Crystals that contain arsenic compared by volume per atom and density

The values of volume per atom and density in this table are calculated, not measured. They come from r2SCAN runs in VASP for 8 crystals that contain arsenic. Mean atomic masses are taken from the formulas.

```
crystal       structure  volume per atom (Å³)  mean atomic mass (u)  density (g/cm³)
B7As2N5           I-4m2                  7.83                    21             4.48
Al2GaAsP2         I-4m2                 21.18                    43             3.40
Mg3SbAs            Cmme                 25.94                    54             3.45
GaAlAs2           I-42d                 22.81                    62             4.49
Al4In2Sb3As3         Cm                 27.73                    77             4.63
SbAs          CsCl type                 22.73                    98             7.19
In7Sb2As5           R3m                 30.39                   102             5.55
LaAsTe             Pnma                 28.88                   114             6.54
```

The volume per atom is largest for In7Sb2As5, with 30.39 Å³. It is smallest for B7As2N5, with 7.83 Å³. A higher mean atomic mass usually goes with a larger volume per atom here. This is a tendency, not a strict rule. Compare SbAs with Mg3SbAs. The mean atomic mass of SbAs is higher, at 98 u versus 54 u. Its volume per atom, at 22.73 Å³ versus 25.94 Å³, is smaller all the same.